# Computed minimum optical phonon frequency, volume per atom and formation energy of crystals of space group P3m1

We calculated the minimum optical phonon frequency, volume per atom and formation energy of 12 crystals of space group P3m1 with PET-OMAD-S in UPET 0.3.1, and the table collects the results.

\begin{tabular}{lrrr}
\hline
crystal & min. optical phonon at Γ (cm⁻¹) & volume per atom (Å³) & formation energy (eV/atom) \\
\hline
TaV2RuCN3 & 94.7 & 9.4 & -0.6376 \\
ZrHfTiN3 & 126.3 & 10.8 & -1.9357 \\
Y3Sc2AlN6 & 86.5 & 12.2 & -1.7517 \\
B3SbAsP & 96.1 & 14.3 & 0.0643 \\
NbSi2SnC2 & 34.9 & 14.7 & 0.3658 \\
Si2GeSnC2 & 78.9 & 15.3 & 0.3566 \\
MgCu3Se2S2 & -35.7 & 19.6 & -0.3576 \\
Al2GaAs3 & 56.0 & 22.9 & -0.3893 \\
AlIn2AsP2 & 41.0 & 24.5 & -0.2832 \\
Ga2SbAs3 & 27.2 & 25.9 & -0.0516 \\
AlIn5Sb4As2 & 24.0 & 31.4 & -0.1041 \\
BaSrHgSb2 & 56.0 & 34.3 & -0.7855 \\
\hline
\end{tabular}

ZrHfTiN3 has the highest minimum optical phonon frequency in the table, 126.3 cm⁻¹, and MgCu3Se2S2 the lowest, -35.7 cm⁻¹. Comparing any two crystals, the one with the larger volume per atom usually has the lower minimum optical phonon frequency. The tendency does not hold for BaSrHgSb2 and MgCu3Se2S2. Although BaSrHgSb2 has the larger volume per atom, 34.3 Å³ compared with 19.6 Å³, its minimum optical phonon frequency of 56.0 cm⁻¹ is higher than the -35.7 cm⁻¹ of MgCu3Se2S2. A mean minimum optical phonon frequency of 102.5 cm⁻¹ holds for the 3 crystals that contain nitrogen, against 42.0 cm⁻¹ for the rest. The phonon table lists imaginary frequencies as negative values. Where such values appear, the structure cannot be stable in the form used for the calculation.